Computed mean nearest-neighbour distance, elastic constant C13 and Debye temperature across crystals of three elements

For 8 crystals of three elements, the mean nearest-neighbour distance, elastic constant C13 and Debye temperature were calculated in UPET 0.3.1 at the PET-OMAD-S+D3(BJ) level and are listed below. Mean atomic masses were derived from the formulas, not obtained from the calculations.

| crystal | structure | mean nearest-neighbour distance (Å) | mean atomic mass (u) | C13 (GPa) | elastic Debye temperature (K) |
|---|---|---|---|---|---|
| Mg5Te3Se2 | I-4m2 | 2.64 | 66 | 38.33 | 184.3 |
| Zn5Te3Se2 | I-4m2 | 2.50 | 87 | 47.52 | 235.6 |
| AlIn3P4 | P-4m2 | 2.46 | 62 | 60.40 | 316.1 |
| LaOF | R-3m | 2.45 | 58 | 87.53 | 490.8 |
| Al2AsP | P-4m2 | 2.38 | 40 | 62.87 | 418.8 |
| LiTaO3 | P4/mbm | 2.04 | 47 | 47.99 | 564.6 |
| ScGa5N6 | P3m1 | 1.95 | 40 | 104.18 | 540.5 |
| Hf3Ge3N8 | P-6 | 1.89 | 62 | 83.81 | 303.7 |

Of all entries, ScGa5N6 has the highest elastic constant C13 at 104.18 GPa, while Mg5Te3Se2 has the lowest at 38.33 GPa. Crystals with a larger mean nearest-neighbour distance mostly have a lower elastic constant C13, though not in every case.

Compare LaOF with LiTaO3. The mean nearest-neighbour distance of LaOF is larger (2.45 Å against 2.04 Å), yet its elastic constant C13 (87.53 GPa) is higher than that of LiTaO3 (47.99 GPa). AlIn3P4 and LaOF have nearly the same mean nearest-neighbour distance (2.46 Å and 2.45 Å) but clearly different elastic constants C13 (60.40 GPa and 87.53 GPa).